## Table of minimum direct gap, electron affinity and ionisation energy for films with (010) faces

Below are the minimum direct gap, electron affinity and ionisation energy of 8 films with (010) faces, all calculated with PBE0@PBE using GPAW. I took the structures from an earlier relaxation with PBEsol.

\begin{tabular}{lrrrrr}
\hline
crystal & crystal structure & film & minimum direct gap (eV) & electron affinity (eV) & ionisation energy (eV) \\
\hline
SiGeO4(010) & Pc & 10.2 Å & 6.303 & 3.50 & 9.74 \\
BaCl2(010) & Pnma & 4.7 Å & 7.953 & 1.30 & 9.23 \\
MgZnO2(010) & Cm & 4.9 Å & 4.671 & 2.83 & 7.47 \\
ZrHfO4(010) & P2\_1/m & 7.2 Å & 6.370 & 1.09 & 7.39 \\
MgGeN2(010) & Pna2\_1 & 10.0 Å & 4.147 & 2.62 & 6.76 \\
GaInN2(010) & Pmc2\_1 & 17.5 Å & 2.089 & 4.16 & 6.25 \\
CaH2(010) & Pnma & 3.5 Å & 5.458 & 0.83 & 6.15 \\
Rb2S(010) & Pnma & 10.1 Å & 3.137 & 0.85 & 3.99 \\
\hline
\end{tabular}

The minimum direct gap and the ionisation energy tend to move together in this set: crystals with a larger minimum direct gap usually have a higher ionisation energy. The tendency does not hold for CaH2(010) and MgGeN2(010). With 5.458 eV against 4.147 eV, CaH2(010) has the larger minimum direct gap, but its ionisation energy, 6.15 eV, is lower than that of MgGeN2(010), 6.76 eV. The largest minimum direct gap in the table belongs to BaCl2(010) (7.953 eV), the smallest to GaInN2(010) (2.089 eV).